# Calculated effective electron mass, volume per atom and effective hole mass of crystals that contain magnesium

For 8 crystals that contain magnesium, the effective electron mass, volume per atom and effective hole mass were calculated with PBE, using GPAW 26.7.0, and are collected in the table that follows.

| crystal | structure | electron mass (mₑ) | volume per atom (Å³) | hole mass (mₑ) |
|---|---|---|---|---|
| MgZnRh4O8 | F-43m | 0.57 | 11.6 | 2.547 |
| CaMg3S4 | Pm-3m | 0.34 | 19.4 | 0.473 |
| MgHfTiPbO6 | R3m | 1.03 | 13.4 | 1.709 |
| MgFePbH6 | F-43m | 0.83 | 9.5 | 2.841 |
| LaMgTlMoO6 | F-43m | 0.98 | 12.9 | 1.068 |
| Mg4TeSe3 | P3m1 | 0.19 | 28.7 | 0.520 |
| MgZn3Se4 | Cm | 0.12 | 24.4 | 0.316 |
| MgHf2ZnO6 | R3 | 0.45 | 11.8 | 1.492 |

A general tendency may be observed here: the larger the effective hole mass, the smaller, as a rule, the volume per atom. The tendency does not hold in every case. Compare MgHfTiPbO6 and LaMgTlMoO6: the former has the larger effective hole mass (1.709 mₑ against 1.068 mₑ), but its volume per atom is larger (13.4 Å³ against 12.9 Å³). For the 4 crystals that contain oxygen, the mean volume per atom amounts to 12.4 Å³, compared with 20.5 Å³ for the remainder of the table.